Crystals that contain oxygen: band gaps

Calculations with optB88-vdW, carried out in CP2K 2026.2, provide the band gaps of the 8 crystals that contain oxygen listed in the table below. The crystal structures used in these calculations had previously been relaxed with PBEsol. The mean atomic mass listed in the table is not a result of the calculations but follows directly from the chemical formula.

```
crystal              structure  band gap (eV)  mean atomic mass (u)
Al2O3                     R-3c            6.3                  20.4
SrZrO3                  I4/mcm            3.8                  45.4
LiGaO2                P4_12_12            3.3                  27.2
HfGeO3        cubic perovskite            1.6                  59.8
Li4TaV2BiO12                R3            1.4                  35.6
TaNbAg2O6                  R-3            1.4                  58.6
ZnCdO2                    P3m1            0.0                  52.4
HfTeO                     P3m1            0.0                 107.4
```

On the whole, the band gap is smaller where the mean atomic mass is higher. Compared with ZnCdO2, HfGeO3 has the higher mean atomic mass (59.8 u against 52.4 u) and nevertheless the larger band gap (1.6 eV against 0.0 eV), contrary to the tendency.